# Calculated mean nearest-neighbour distance and Debye temperature of elemental crystals

I have now computed mean nearest-neighbour distance and Debye temperature for 17 elemental crystals with CHGNet 0.3.0, running the chgnet package, and the results are collected in the following table.

| crystal | structure | mean nearest-neighbour distance (Å) | elastic Debye temperature (K) |
|---|---|---|---|
| Sc | fcc | 3.2669 | 223 |
| C | diamond | 1.5470 | 1540 |
| Al | fcc | 2.8590 | 247 |
| Pt | fcc | 2.8118 | 156 |
| Ta | bcc | 2.8786 | 165 |
| Al | P6_3/mmc | 2.8375 | 267 |
| W | bcc | 2.7586 | 225 |
| Ti | fcc | 2.9106 | 151 |
| Zr | P6/mmm | 2.9911 | 147 |
| Ni | fcc | 2.4773 | 418 |
| Nb | bcc | 2.8840 | 138 |
| V | bcc | 2.5949 | 386 |
| Si | diamond | 2.3647 | 519 |
| Hf | fcc | 3.1636 | 106 |
| Ac | fcc | 4.0057 | 68 |
| Cu | fcc | 2.5576 | 277 |
| Pt | R-3m | 2.8074 | 148 |

- Of the crystals in the table, Ac has the largest mean nearest-neighbour distance (4.0057 Å) and C the smallest mean nearest-neighbour distance (1.5470 Å).
- As far as I can see, the mean nearest-neighbour distance tends to run against the Debye temperature: where the Debye temperature is higher, the mean nearest-neighbour distance is usually smaller.
- I note an exception in Sc compared with Nb: its Debye temperature is higher (223 K versus 138 K), while its mean nearest-neighbour distance is larger (3.2669 Å versus 2.8840 Å).